This table holds calculated values of the density, formation energy and mean nearest-neighbour distance for 18 crystals that contain hafnium. The calculations were done in VASP at the PBE level. We should keep in mind that the mean atomic mass comes from the formula alone, not from the calculations.

```
crystal	mean atomic mass (u)	density (g/cm³)	formation energy (eV/atom)	mean nearest-neighbour distance (Å)
ScHf2Nb (Pmm2)	124	9.530	0.091	3.05
BaHfCCl (R3m)	91	7.191	-0.809	2.55
Zr2Hf2Ni7Ge6 (Fmmm)	82	9.209	-0.606	2.54
Hf2TaNiSi4 (Pm)	89	9.419	-0.502	2.47
HfTi3S8 (Cmmm)	48	3.892	-1.227	2.39
HfCoNi2Si4 (Pm)	58	7.043	-0.450	2.35
ZrHf6C7 (R-3m)	89	11.713	-1.000	2.33
Hf3N2 (R-3m)	113	13.411	-1.478	2.27
ZrHf3Ta2N6 (C2)	89	13.022	-1.492	2.23
Zr2HfNb2O10 (R-3m)	47	7.229	-2.959	2.18
Zr2HfVN4 (P4mm)	58	8.503	-1.525	2.17
Sr2HfTiO6 (P4/mmm)	50	6.230	-3.253	2.15
HfCd2PbO6 (I4/m)	71	8.574	-1.595	2.14
Hf5SnN8 (R-3m)	80	9.944	-1.294	2.11
Zr3HfO8 (P-42m)	48	7.000	-3.445	2.07
SrHfFe2O6 (R32)	47	7.092	-2.089	2.00
SrHfAl2O6 (P4/mmm)	42	6.760	-2.915	1.99
HfTa2Si9C12 (P31m)	39	5.599	-0.091	1.93
```

There is a general tendency for the mean atomic mass to be higher in crystals whose mean nearest-neighbour distance is larger. Compare HfTi3S8 with Hf5SnN8. Although the mean nearest-neighbour distance of HfTi3S8 (2.39 Å) is larger than that of Hf5SnN8 (2.11 Å), the mean atomic mass of HfTi3S8 (48 u) is lower than that of Hf5SnN8 (80 u). Zr2Hf2Ni7Ge6 and Hf3N2 form a further exception. The mean nearest-neighbour distance of Zr2Hf2Ni7Ge6 is larger (2.54 Å against 2.27 Å for Hf3N2), while the mean atomic mass of Zr2Hf2Ni7Ge6 is lower, with 82 u against 113 u. The largest mean nearest-neighbour distance in the table belongs to ScHf2Nb (3.05 Å). The smallest mean nearest-neighbour distance belongs to HfTa2Si9C12 (1.93 Å).